Calculated densities of states near the Fermi level, crystals that contain tin

We calculate densities of states near the Fermi level for 12 crystals that contain tin with LAK, running VASP, and list the results below. Before these calculations, another method, PBEsol, relaxes the crystal structures. The column of mean atomic mass comes from the chemical formula alone.

```
crystal	structure	mean atomic mass (u)	DOS within 0.2 eV of the Fermi level (states/eV per atom)
Nb2SnPbO6	P4/mmm	60.8	0.409
Ge7Sn	Amm2	78.4	0.008
Ni4AgPdSn2	R3m	85.8	0.597
ZrSn2O	Cmmm	86.2	0.338
GeSn	P-6m2	95.7	0.010
ZrHfSnSe6	P3m1	95.8	0.325
Mo3Sn	P6_3/mmc	101.6	0.474
NiCu2AuSn2	I4mm	103.4	0.302
BaSn2PbSe6	P4/mmm	105.6	0.339
CoAuSn8	C222	120.6	0.304
MnPtSn	half-Heusler	122.9	0.467
Au2PdSn2Sb	P-4m2	143.3	0.390
```

Among these crystals, Ni4AgPdSn2 shows the highest density of states near the Fermi level (0.597 states/eV per atom), while Ge7Sn shows the lowest (0.008 states/eV per atom). For this set, knowing the density of states near the Fermi level tells us little about the mean atomic mass. Some of these crystals exist only on paper, and calculations like these do not show which of them can be made.